## Elastic constant C13 and maximum zone-centre phonon frequency without LO shift of crystals of space group P-6m2

The data set contains 16 crystals of space group P-6m2. For each, the elastic constant C13 and maximum zone-centre phonon frequency without LO shift were calculated with PET-OMAD-S, using UPET 0.3.1.

| crystal | C13 (GPa) | max. phonon at Γ, no LO shift (cm⁻¹) |
|---|---|---|
| TaW4CN4 | 251 | 669.5 |
| TiMo3N4 | 181 | 654.7 |
| ZrTaNb2N4 | 178 | 653.5 |
| NbVN2 | 150 | 637.5 |
| TaNb2C3 | 160 | 607.8 |
| Ti4AlInN2 | 85 | 604.5 |
| Cs2GeCS | 3 | 546.0 |
| AuBiS2 | 49 | 404.8 |
| Ta2NbP3 | 159 | 396.8 |
| TaNb4P5 | 149 | 392.3 |
| La2Sc2Si3 | 42 | 359.5 |
| Al3Pt | 82 | 337.5 |
| V6GePb | 109 | 297.1 |
| Cu6RhIr | 121 | 263.9 |
| ScAl2Sb3 | 52 | 263.1 |
| In2Bi3Sb | 43 | 104.2 |

As a tendency, the elastic constant C13 is higher for crystals whose maximum zone-centre phonon frequency without LO shift is higher. The tendency does not hold for Cs2GeCS and Cu6RhIr. Although the maximum zone-centre phonon frequency without LO shift of Cs2GeCS is higher (546.0 cm⁻¹ compared with 263.9 cm⁻¹), its elastic constant C13, 3 GPa, is lower than that of Cu6RhIr, 121 GPa.